Each of the 8 crystals that contain cadmium below appears with its minimum direct gap and formation energy, computed with AM05 in VASP 6.6.1.

| crystal | minimum direct gap (eV) | formation energy (eV/atom) |
|---|---|---|
| SrCd2As2 (P-3m1) | 0.214 | -0.605 |
| CdSiAs2 (I-42d) | 0.613 | -0.108 |
| CdSb2 (Pna2_1) | 0.632 | 0.014 |
| Cd5Se2S3 (I-4m2) | 0.807 | -0.577 |
| SrCd2P2 (P-3m1) | 0.829 | -0.588 |
| CdPbS2 (R-3m) | 1.106 | -0.464 |
| Ga2CdSe4 (I-4) | 1.437 | -0.606 |
| CdP2 (Pna2_1) | 1.725 | -0.128 |

Sorting the entries by minimum direct gap gives no recognizable pattern in the formation energy. Of all entries, CdP2 has the largest minimum direct gap (1.725 eV) and SrCd2As2 the smallest (0.214 eV).